For 16 crystals of four elements, the table gives the minimum optical phonon frequency and density as calculated with WC in SIESTA.

| crystal | min. optical phonon at Γ (cm⁻¹) | density (g/cm³) |
|---|---|---|
| Cd2PbSe2S (P-3m1) | 62.5 | 7.279 |
| CoNiAu2Sn4 (C2/m) | 54.9 | 10.570 |
| Cu2ZnSnSe4 (I-42m) | 52.8 | 5.564 |
| Cs2LiInCl6 (Fm-3m) | 48.5 | 3.662 |
| GaInSbAs (Pmm2) | 47.2 | 5.468 |
| Ba2CaB2O6 (R-3m) | 46.7 | 4.829 |
| HgSnCO (R3m) | 39.7 | 8.765 |
| LiHgSnSb2 (P-4m2) | 31.8 | 6.327 |
| Mg2HgTe2Se (P3m1) | 24.2 | 5.061 |
| ZnHgTeSe (P3m1) | 23.6 | 6.769 |
| Pb4TeSe2S (Pmm2) | -31.0 | 8.039 |
| GaCuSeO (R3m) | -55.0 | 5.788 |
| Sn4TeSe2S (Pmm2) | -61.7 | 5.961 |
| Ba2ZrPbO6 (P4/mmm) | -72.5 | 7.250 |
| ScCuNF (P3m1) | -108.3 | 4.064 |
| Ca2TiPbO6 (Fm-3m) | -245.6 | 5.466 |

CoNiAu2Sn4 has the highest density in the table, 10.570 g/cm³, and Cs2LiInCl6 the lowest density, 3.662 g/cm³. In this table, minimum optical phonon frequency and density show no clear relation. Crystals that contain tin (5 in the table) average 7.437 g/cm³ in density, the rest 5.789 g/cm³.

In this table a negative frequency denotes an imaginary mode. Its presence means the structure is unstable as given.